Calculated band gaps for crystals that contain scandium

Below you find the band gaps of 6 crystals that contain scandium. None of these values were measured. They were calculated with PBEsol in FLEUR. The structures used here were not relaxed with the same method. They were relaxed beforehand with r2SCAN. The mean atomic mass was not computed by the program. It is simply worked out from the formula.

| crystal | structure | mean atomic mass (u) | band gap (eV) |
|---|---|---|---|
| Y3Sc4N7 | C2/m | 38.90 | 0.000 |
| YSc6InN8 | C2/m | 36.59 | 0.356 |
| LuScO3 | R3m | 53.58 | 2.893 |
| Sc3AlN4 | C2/m | 27.23 | 0.232 |
| Y3Sc2In3N8 | Cm | 50.82 | 1.098 |
| ScAl2GaSb4 | P4/mmm | 81.96 | 0.000 |

The mean atomic mass does not rise or fall in any clear way with the band gap. For these crystals, the two seem unrelated.